Calculated work function and density of states near the Fermi level of films with (010) faces

This table holds calculated values of the work function and density of states near the Fermi level for 18 films with (010) faces. All calculations used vdW-DF-cx and were run in SIESTA. The geometries used here come from an earlier relaxation with PBEsol.

| crystal | crystal structure | film | work function (eV) | DOS within 0.2 eV of the Fermi level (states/eV per atom) |
|---|---|---|---|---|
| Al4RuMo(010) | Cmmm | 4.2 Å | 3.2 | 0.2 |
| TiTaSi2(010) | P-6m2 | 4.4 Å | 3.3 | 0.9 |
| FeNiB(010) | Ima2 | 7.5 Å | 3.7 | 0.8 |
| HfTiSi2(010) | Pmc2_1 | 5.1 Å | 3.9 | 1.1 |
| AuPdSn8(010) | C222 | 11.5 Å | 4.0 | 0.4 |
| Co2CuAg(010) | Cm | 7.7 Å | 4.2 | 1.0 |
| NbMn(010) | – | 11 Å, Mn at the surface | 4.2 | 1.1 |
| TaV2MoC4(010) | C2/m | 4.5 Å | 4.2 | 0.7 |
| Ti2Nb5Mn3(010) | – | 11 Å, Ti at the surface | 4.3 | 1.1 |
| TiPdSi2(010) | P2_1/m | 5.3 Å | 4.4 | 0.6 |
| Si3Sn2C(010) | Imm2 | 5.9 Å | 4.5 | 0.7 |
| TaW2Mo3(010) | Cmm2 | 6.7 Å | 4.6 | 0.9 |
| Pd5PtGe3(010) | Amm2 | 5.8 Å | 4.6 | 0.3 |
| CoNiRu(010) | Pmm2 | 5.3 Å | 4.7 | 1.6 |
| Fe5CoNi2(010) | Cmm2 | 9.6 Å | 4.7 | 1.1 |
| Si2Ge2SnC(010) | Imm2 | 5.8 Å | 4.8 | 0.4 |
| NiSi(010) | Pmmn | 11.4 Å | 4.8 | 0.3 |
| NbVS4(010) | Cmmm | 16.6 Å | 5.3 | 0.6 |

The work function does not follow the density of states near the Fermi level in any clear way in this set.